Below are the calculated band gaps of 14 crystals that contain tungsten. The calculations used mBJ as implemented in VASP. Structural relaxation was carried out in advance with PBEsol, and the values were calculated for those structures. The mean atomic mass in the table comes from the formula of each crystal rather than from the calculations.

| crystal | structure | band gap (eV) | mean atomic mass (u) |
|---|---|---|---|
| InCuW2O8 | C2/c | 0.701 | 56.17 |
| InCuW2O8 | P2 | 0.589 | 56.17 |
| Cu2WSnO6 | R-3 | 0.590 | 52.56 |
| Zn3WN4 | Pmn2_1 | 3.371 | 54.50 |
| Ba2ZnWO6 | Fm-3m | 4.013 | 61.99 |
| W3MoO12 | P4/mmm | 1.058 | 52.47 |
| WMo3O12 | P1 | 2.218 | 41.48 |
| Li2ZrWO6 | R3 | 4.145 | 38.49 |
| WSeO6 | Fm-3m | 1.715 | 44.85 |
| SrWO4 | I4_1/a | 5.326 | 55.91 |
| Zn6WTeN8 | Pm | 2.321 | 50.99 |
| Ga3In3WO12 | R3 | 4.124 | 48.92 |
| BaWO4 | I4_1/a | 5.553 | 64.19 |
| WSi2GeO8 | C2/m | 0.553 | 36.72 |

No clear connection between band gap and mean atomic mass can be seen among these crystals. The 3 crystals that contain copper have a mean band gap of 0.627 eV, compared with 3.127 eV for the others.